**Band gap, ionisation energy and electron affinity calculated for films that contain aluminium**

Using GPAW, we computed the band gap, ionisation energy and electron affinity of 11 films that contain aluminium at the PBEsol+D3 level. The results are listed in the table. Prior to these calculations, the crystal structures were relaxed with r2SCAN.

| crystal | crystal structure | film | band gap (eV) | ionisation energy (eV) | electron affinity (eV) |
|---|---|---|---|---|---|
| MgAl2C2(10-11) | P-3m1 | 5.2 Å | 1.32 | 3.652 | 2.34 |
| AlN(10-10) | wurtzite | 16.2 Å | 2.81 | 5.686 | 2.88 |
| GaAlN2(010) | Cm | 7.9 Å | 2.22 | 5.743 | 3.52 |
| Al2GaAs3(11-20) | P3m1 | 4.0 Å | 1.87 | 5.448 | 3.58 |
| AlGa4Sb5(100) | Imm2 | 4.3 Å | 1.05 | 4.936 | 3.89 |
| AlP(10-10) | wurtzite | 10.0 Å | 1.76 | 5.685 | 3.92 |
| InAlSb2(11-20) | R3m | 11.2 Å | 0.64 | 4.632 | 3.99 |
| Al2InBP4(11-20) | P3m1 | 9.4 Å | 0.92 | 5.026 | 4.10 |
| AlSb(110) | zinc blende | 13.2 Å | 0.70 | 4.879 | 4.18 |
| Al2GaN3(11-20) | P-3m1 | 5.8 Å | 0.27 | 4.688 | 4.42 |
| AlGa4As4P(100) | Imm2 | 6.0 Å | 0.34 | 5.167 | 4.83 |

The electron affinity and the band gap are inversely correlated: where the electron affinity is larger, the band gap is usually smaller. For GaAlN2(010) and MgAl2C2(10-11) the trend is reversed: GaAlN2(010) has the larger electron affinity of the two (3.52 eV against 2.34 eV), while its band gap is larger (2.22 eV against 1.32 eV).